This table contains band gap and mean nearest-neighbour distance of 11 crystals of four elements. The values come from vdW-DF-C09 calculations run in SIESTA.

| crystal | band gap (eV) | mean nearest-neighbour distance (Å) |
|---|---|---|
| Ba2ZrHfO6 (P4/mmm) | 3.19 | 2.26 |
| SrZr2SnO6 (P4/mmm) | 2.79 | 2.24 |
| CdGe2SnO7 (C2) | 1.55 | 1.85 |
| YSc2In2N5 (I4mm) | 0.55 | 2.27 |
| SrGaGeH (P3m1) | 0.34 | 2.13 |
| MgIn2SiO6 (P-6m2) | 0.19 | 1.93 |
| InSbTeSe2 (R3m) | 0.18 | 2.87 |
| ZrTiSeS3 (P3m1) | 0.00 | 2.51 |
| Nb3AlCuMo3 (Pmm2) | 0.00 | 2.56 |
| TiSn2Se2S4 (C2/m) | 0.00 | 2.55 |
| TiWTe2Se2 (P-6m2) | 0.00 | 2.66 |

The data show a tendency for band gap to decrease as mean nearest-neighbour distance increases: entries with a larger mean nearest-neighbour distance mostly have a smaller band gap. The tendency does not hold for Ba2ZrHfO6 compared with MgIn2SiO6. With mean nearest-neighbour distance values of 2.26 Å and 1.93 Å, their band gaps are 3.19 eV and 0.19 eV, so the band gap of Ba2ZrHfO6 is larger. Likewise, InSbTeSe2 has a larger mean nearest-neighbour distance than ZrTiSeS3 (2.87 Å against 2.51 Å) and yet a band gap that is larger (0.18 eV against 0.00 eV). Mean band gap: 1.93 eV for the 4 crystals that contain oxygen, 0.15 eV for the remaining ones.